## Crystals of space group Pmn2_1: lattice parameter a and density

This exercise uses 8 crystals of space group Pmn2_1. Their lattice parameter a and density come from calculations with PBE+D3(BJ) in Quantum ESPRESSO.

| crystal | a (Å) | density (g/cm³) |
|---|---|---|
| Bi2S2ICl | 4.0849 | 6.48 |
| In2PBr | 3.8531 | 4.81 |
| Sn2BrN | 3.6362 | 5.99 |
| Al2PCl | 3.6248 | 2.06 |
| PbO | 3.5329 | 9.82 |
| SnO | 3.3624 | 6.05 |
| InAlN2 | 3.2939 | 5.53 |
| GaAlN2 | 3.1529 | 4.71 |

PbO has the highest density in the table, 9.82 g/cm³. The lowest density belongs to Al2PCl, with 2.06 g/cm³. Compare the density with the lattice parameter a. No clear pattern appears. 3 crystals in the table contain aluminium. Their mean density is 4.10 g/cm³. The other crystals have a mean density of 6.63 g/cm³.